In the table, calculated values of the change in volume per atom, substitution energy and distance to the site's neighbours are given for 9 tin-doped crystals. The calculations were performed with UPET at the PET-OMat-S level.

| crystal | crystal structure | defect | change in volume (%) | substitution energy (eV) | mean distance to neighbours (Å) |
|---|---|---|---|---|---|
| Ga3SbAs2 | P3m1 | Sn-doped, cell of 24 atoms | -0.15 | 0.59 | 2.618 |
| GaP | wurtzite | Sn-doped, +0.75% biaxial strain in the (0001) plane, cell of 36 atoms | 0.59 | 1.07 | 2.526 |
| Al3SbAs2 | Imm2 | Sn-doped, cell of 30 atoms | 0.24 | 1.14 | 2.646 |
| Sc3In2N5 | R-3m | Sn-doped, cell of 30 atoms | 0.06 | 0.61 | 2.268 |
| AlGa4As5 | R3m | Sn-doped, cell of 30 atoms | 1.99 | 0.92 | 2.651 |
| GaInS3 | R32 | Sn-doped, cell of 30 atoms | 0.52 | 0.56 | 2.632 |
| Ga2InN3 | P3m1 | Sn-doped, cell of 36 atoms | -0.25 | 0.07 | 2.059 |
| GaAl3N4 | P-42m | Sn-doped, −3% biaxial strain in the (001) plane, cell of 32 atoms | 0.89 | 2.37 | 2.039 |
| CrH2 | fluorite | Sn-doped, cell of 24 atoms | 14.03 | 2.77 | 2.318 |

Where the substitution energy is higher, the change in volume per atom is mostly larger too. Sn-doped Al3SbAs2 goes against this: its substitution energy is higher than that of Sn-doped AlGa4As5 (1.14 eV against 0.92 eV), yet its change in volume per atom is smaller (0.24 % against 1.99 %). For Sn-doped Sc3In2N5 relative to Sn-doped GaInS3, too, the tendency is not observed. With 0.61 eV against 0.56 eV, the substitution energy of Sn-doped Sc3In2N5 is higher, whereas its change in volume per atom of 0.06 % is smaller than the value of 0.52 % found for Sn-doped GaInS3. The extremes of the substitution energy are given by Sn-doped CrH2 with 2.77 eV at the upper end and by Sn-doped Ga2InN3 with 0.07 eV at the lower end.

The energies given are for neutral defects, with atoms taken from or given to the pure elements.